**Band gap, electron affinity and ionisation energy of films that contain magnesium**

Below are 14 films that contain magnesium. For each, the band gap, electron affinity and ionisation energy are given. The values come from PBE calculations in Quantum ESPRESSO 7.5.

```
crystal	crystal structure	film	band gap (eV)	electron affinity (eV)	ionisation energy (eV)
MgZn4CdO6(010)	Cm	15.1 Å	1.167	5.147	6.315
MgHf2IN3(110)	P4/mmm	4.5 Å	1.290	3.549	4.839
MgSn2O3(010)	P2_1/m	8.0 Å	1.371	2.974	4.345
Mg2Cd3Te4Se(010)	Cm	9.2 Å	1.793	3.811	5.603
MgZn4Se4S(11-20)	R3m	8.1 Å	2.082	3.786	5.868
Mg2TeS(010)	Cm	6.5 Å	2.436	3.140	5.576
MgZnSn2O6(0001)	–	10 Å, Zn at the surface	2.487	4.432	6.919
CaMgH4(100)	P2_1/m	17.3 Å	2.515	3.325	5.840
MgO(100)	P4_2/mnm	8.3 Å	3.099	2.389	5.488
Sr2MgB2O6(100)	C2/m	12.0 Å	3.212	1.186	4.398
MgBe3O4(010)	Cm	4.3 Å	3.593	2.167	5.760
MgCO3(110)	Pnma	4.7 Å	4.069	2.643	6.712
MgSiO3(100)	C2/m	12.6 Å	4.505	3.196	7.701
CsMgCl3(11-20)	P6_3/mmc	14.9 Å	4.702	2.077	6.778
```

MgZn4CdO6(010) has the largest electron affinity in the table, 5.147 eV. Sr2MgB2O6(100) has the smallest electron affinity, 1.186 eV. As a rule, the band gap is smaller where the electron affinity is larger. The rule is not strict. Not every pair fits. For MgZnSn2O6(0001) the electron affinity is 4.432 eV and the band gap is 2.487 eV. For MgSn2O3(010) they are 2.974 eV and 1.371 eV. The band gap of MgZnSn2O6(0001) is larger, although its electron affinity is larger.